**Volume per atom and density in crystals that contain silicon from calculations**

This table lists the volume per atom and density of 13 crystals that contain silicon. The values were calculated with PBEsol in VASP 6.6.1. The mean atomic mass column was not calculated. It comes from the formula of each crystal.

```
crystal          structure  mean atomic mass (u)  volume per atom (Å³)  density (g/cm³)
CoIrSi2             Pmn2_1                 76.83                 12.72            10.03
NiRu5Si3Ge3           Imm2                 72.18                 12.81             9.36
Pd8Si7Ge                Pm                 70.04                 14.70             7.91
Ni2Si                P-62m                 48.49                 10.66             7.55
HfTiMoSi6               P2                 54.54                 14.25             6.36
PdSiC         half-Heusler                 48.84                 13.04             6.22
SiGe2Sn3N8              C2                 45.82                 12.69             6.00
Zr2TiTaSi8            C222                 53.00                 15.11             5.82
ZrHfTi4V2Si8          Cmmm                 49.23                 14.54             5.62
TiVSi         half-Heusler                 42.30                 17.37             4.04
BeSiN2              Pmn2_1                 16.28                  8.46             3.19
Na2CaSiO4            I-42m                 22.27                 12.59             2.94
Si3P4               P6_3/m                 29.74                 21.25             2.32
```

The volume per atom does not show a clear connection to the mean atomic mass here. Of all crystals in the table, Si3P4 has the largest volume per atom, at 21.25 Å³. BeSiN2 has the smallest volume per atom, at 8.46 Å³. CoIrSi2 and Na2CaSiO4 have nearly the same volume per atom, 12.72 Å³ and 12.59 Å³. Their mean atomic mass, however, is clearly different: 76.83 u against 22.27 u.